Listed below are 10 point defects in crystals that contain tungsten with their distance to the site's neighbours and maximum gap near the Fermi level, as calculated with GFN1-xTB in tblite.

| crystal | crystal structure | defect | mean distance to neighbours (Å) | max. gap near the Fermi level (eV) |
|---|---|---|---|---|
| W4Se3S5 | P3m1 | Mo-doped, cell of 36 atoms | 2.49 | 0.8 |
| W2SeS3 | P3m1 | Te-doped, cell of 24 atoms | 2.71 | 1.3 |
| W4Se5S3 | P3m1 | N-doped, cell of 36 atoms | 2.01 | 0.8 |
| WMo2SeS5 | P3m1 | V-doped, cell of 36 atoms | 2.41 | 0.5 |
| W4TeS7 | P3m1 | Mo-doped, cell of 36 atoms | 2.44 | 0.8 |
| W2MoS6 | Cm | V-doped, cell of 36 atoms | 2.37 | 0.8 |
| WSe2 | – | 8.33% Nb, sheet | 2.52 | 1.6 |
| WMo2Se3S3 | Cm | 11.1% P | 2.48 | 1.0 |
| WMoSe4 | – | 12.5% Cr, sheet | 2.42 | 1.0 |
| Nb2W2MoS10 | – | Se-doped, sheet, cell of 30 atoms | 2.54 | 1.2 |

Of the crystals listed, WSe2 with 8.33% Nb had the largest maximum gap near the Fermi level, 1.6 eV, and V-doped WMo2SeS5 had the smallest maximum gap near the Fermi level, 0.5 eV. The table showed a tendency for crystals of larger distance to the site's neighbours to have a larger maximum gap near the Fermi level.

The tendency did not hold for Mo-doped W4Se3S5 and WMoSe4 with 12.5% Cr. With a larger distance to the site's neighbours (2.49 Å against 2.42 Å), Mo-doped W4Se3S5 nevertheless had the smaller maximum gap near the Fermi level of the two (0.8 eV against 1.0 eV). For V-doped WMo2SeS5 the distance to the site's neighbours came to 2.41 Å and for WMoSe4 with 12.5% Cr to 2.42 Å, almost the same, yet the maximum gap near the Fermi level was 0.5 eV for V-doped WMo2SeS5 and 1.0 eV for WMoSe4 with 12.5% Cr.